Calculated basal-plane Drude plasma energy and product of resistivity and mean free path for elemental crystals

The table below lists the basal-plane Drude plasma energy and product of resistivity and mean free path of 7 elemental crystals, calculated with PBE in FLEUR MaX-R8.1. Structural relaxation had been performed separately, with PBEsol, before the values reported here were computed.

```
crystal,basal-plane Drude plasma energy (eV),resistivity × mean free path (×10⁻¹⁶ Ω m²)
Re (hcp),7.1,5.8
Os (hcp),8.1,5.5
Y (hcp),3.5,9.9
Zr (hcp),4.0,12.7
Zn (hcp),8.5,9.2
Al (I4/mmm),12.3,5.1
Ru (hcp),8.6,4.6
```

As a rule, though not without exceptions, a larger product of resistivity and mean free path is accompanied by a lower basal-plane Drude plasma energy. Against this tendency, Zr has a larger product of resistivity and mean free path than Y (12.7 ×10⁻¹⁶ Ω m² and 9.9 ×10⁻¹⁶ Ω m²) but a higher basal-plane Drude plasma energy (4.0 eV and 3.5 eV). Among the entries, Al has the highest basal-plane Drude plasma energy, at 12.3 eV, and Y has the lowest basal-plane Drude plasma energy, at 3.5 eV.